## Lattice parameter a, formation energy and net spin moment per atom of crystals of space group F-43m that contain oxygen

I ran PBEsol calculations in Quantum ESPRESSO 7.5 on 8 crystals of space group F-43m that contain oxygen to get their lattice parameter a, formation energy and net spin moment per atom. The table gives the results.

| crystal | a (Å) | formation energy (eV/atom) | net moment per atom (μB) |
|---|---|---|---|
| MgAl4CuO8 | 8.10 | -2.689 | 0.071 |
| CoCuRh4O8 | 8.45 | -0.736 | 0.264 |
| SrMgZrVO6 | 7.87 | -2.744 | 0.097 |
| Mn5ZnO8 | 8.17 | -1.607 | 0.257 |
| TiNi4GeO8 | 8.24 | -1.402 | 0.571 |
| Ti4MnFeO8 | 8.43 | -2.494 | 0.493 |
| TiNi4SiO8 | 8.15 | -1.609 | 0.571 |
| SrZrVPbO6 | 7.96 | -2.665 | 0.100 |

- There is a tendency for the formation energy to be higher in crystals whose lattice parameter a is larger, but it does not hold for every pair.
- Ti4MnFeO8 does not fit this: its lattice parameter a is larger than that of Mn5ZnO8 (8.43 Å against 8.17 Å), yet its formation energy is lower (-2.494 eV/atom against -1.607 eV/atom).
- In this set the formation energy is lowest for SrMgZrVO6 (-2.744 eV/atom) and highest for CoCuRh4O8 (-0.736 eV/atom).
- CoCuRh4O8 and Ti4MnFeO8 are almost equal in lattice parameter a, at 8.45 Å and 8.43 Å. Their formation energies, -0.736 eV/atom and -2.494 eV/atom, are not.